Screening results: electron affinity and minimum direct gap for films with (11-20) faces that contain selenium

The table below lists the electron affinity and minimum direct gap of 8 films with (11-20) faces that contain selenium, all calculated with PBEsol+D3(BJ) in GPAW. Before these calculations, all structures had been relaxed with r2SCAN.

| crystal | crystal structure | film | electron affinity (eV) | minimum direct gap (eV) |
|---|---|---|---|---|
| MgBeSe2(11-20) | P3m1 | 11.6 Å | 2.97 | 2.9 |
| Zn3SeS2(11-20) | P3m1 | 5.8 Å | 3.65 | 2.3 |
| Zn2TeSe(11-20) | P3m1 | 6.3 Å | 3.58 | 2.1 |
| ZnBeCdSe3(11-20) | P3m1 | 5.9 Å | 3.84 | 2.0 |
| CdSe(11-20) | wurtzite | 6.4 Å | 4.10 | 1.8 |
| ZnCdSe2(11-20) | P3m1 | 8.2 Å | 4.13 | 1.7 |
| CdHgSeS(11-20) | P3m1 | 8.5 Å | 4.55 | 1.2 |
| ZnHgTeSe(11-20) | P3m1 | 10.8 Å | 4.51 | 0.8 |

As a rule, though not without exceptions, a crystal with a larger minimum direct gap in this table has a smaller electron affinity. Not every crystal fits, though. Zn3SeS2(11-20) has a minimum direct gap of 2.3 eV against 2.1 eV for Zn2TeSe(11-20), but its electron affinity, at 3.65 eV, is larger than the 3.58 eV of Zn2TeSe(11-20). At the top of the range, the minimum direct gap of MgBeSe2(11-20) is largest, at 2.9 eV. At the bottom sits ZnHgTeSe(11-20), with 0.8 eV.